Density and lattice parameter a for a set of crystals with the cubic perovskite structure

I calculated the density and lattice parameter a of 14 crystals with the cubic perovskite structure with PBE in VASP, and the results are in the table below.

```
crystal  density (g/cm³)  a (Å)
CaScC3             2.594  4.264
NbAlF3             3.756  4.277
BeSnI3             3.806  6.053
MgSiSe3            4.168  4.867
CdSeS3             4.245  4.828
YNbSe3             4.562  5.341
GeSnSe3            4.904  5.254
BaLiF3             5.048  4.045
MgZnTe3            5.169  5.335
NbVTe3             5.547  5.402
TaPtS3             7.345  4.744
PdWSe3             7.356  4.918
WMoSe3             7.630  4.827
PtWS3              7.870  4.646
```

Of all the crystals here, BeSnI3 has the largest lattice parameter a (6.053 Å), while BaLiF3 has the smallest (4.045 Å). Comparing the density with the lattice parameter a, there is no clear relation between them for this set of crystals. Compare NbAlF3 and BeSnI3. Their densities are 3.756 g/cm³ and 3.806 g/cm³, nearly equal, but their lattice parameters a are 4.277 Å and 6.053 Å.